# Elastic constant C13, bulk modulus and elastic constant C33 across a set of crystals that contain antimony

Calculated with r2SCAN in VASP 6.6.1, the elastic constant C13, bulk modulus and elastic constant C33 of 12 crystals that contain antimony are collected in the table below. From the formula alone follows the mean atomic mass, which is therefore not a calculated quantity.

```
crystal	structure	C13 (GPa)	bulk modulus (GPa)	mean atomic mass (u)	C33 (GPa)
In3SbAs2	I-4m2	40.4	52	102.68	73.9
MgSb2O6	P4_2/mnm	122.2	192	40.42	419.5
GaIn2SbP2	P3m1	32.2	63	80.51	123.0
Ba2AgSbO6	I4/m	83.8	114	60.03	123.5
SrCd2Sb2	P-3m1	23.7	43	111.19	67.8
In4GeSb2Te	I-42m	33.3	43	112.88	62.9
AlHgSbSe	R3m	31.4	50	107.08	100.8
InAlSb2	I-42d	37.7	50	96.33	75.0
CdSnSb2	I-42d	34.1	43	118.66	60.0
GaInSbP	R3m	29.0	60	84.32	125.5
Al2InSbAs2	P3m1	32.1	61	73.40	126.3
AgSbS2	R3m	49.9	62	73.44	137.8
```

At 419.5 GPa, the elastic constant C33 of MgSb2O6 is the highest in the set. That of CdSnSb2, 60.0 GPa, is the lowest. In general, a higher elastic constant C33 goes with a lower mean atomic mass in this table. An exception is AgSbS2 against Ba2AgSbO6: AgSbS2 has the higher elastic constant C33 of the two (137.8 GPa against 123.5 GPa), yet its mean atomic mass of 73.44 u is higher than that of Ba2AgSbO6 (60.03 u).